**Crystals that contain gallium: calculated band gaps**

We calculated the band gaps of 12 crystals that contain gallium with SCAN, using VASP, and collect the results in the table below. Prior to these calculations, the crystal structures were relaxed with PBE. The mean atomic mass is included for reference and is fixed by the formula, independent of the calculations. Calculations of this kind do not show whether all of these crystals can be made, and some of them exist only on paper.

| crystal | structure | band gap (eV) | mean atomic mass (u) |
|---|---|---|---|
| GaIn2Sb2As | Imm2 | 0.0 | 102.97 |
| GaInSbAs | R3m | 0.0 | 95.31 |
| Ga3In | P6_3/mmc | 0.0 | 81.00 |
| GaInSbN | R3m | 0.0 | 80.08 |
| CsGaS2 | C2/c | 3.5 | 66.69 |
| Al5GaSb4AsP | Pm | 0.7 | 66.46 |
| CaGa2As2 | R-3m | 0.0 | 65.87 |
| Ga5AsP4 | Imm2 | 1.5 | 54.74 |
| Ga3InO6 | Cm | 2.1 | 42.00 |
| ScGaN2 | R-3m | 1.9 | 35.67 |
| Sc4GaN5 | I4/mmm | 0.6 | 31.96 |
| ScAl5Ga2N8 | P-42m | 3.7 | 26.96 |

The band gap and the mean atomic mass are inversely correlated: where the band gap is larger, the mean atomic mass is usually lower. Comparing CsGaS2 and Sc4GaN5 shows a deviation from this behaviour, since CsGaS2 combines a larger band gap (3.5 eV against 0.6 eV) with a mean atomic mass that is higher (66.69 u against 31.96 u). The mean band gap is 0.2 eV among the 4 crystals that contain antimony and 1.7 eV among the remaining ones.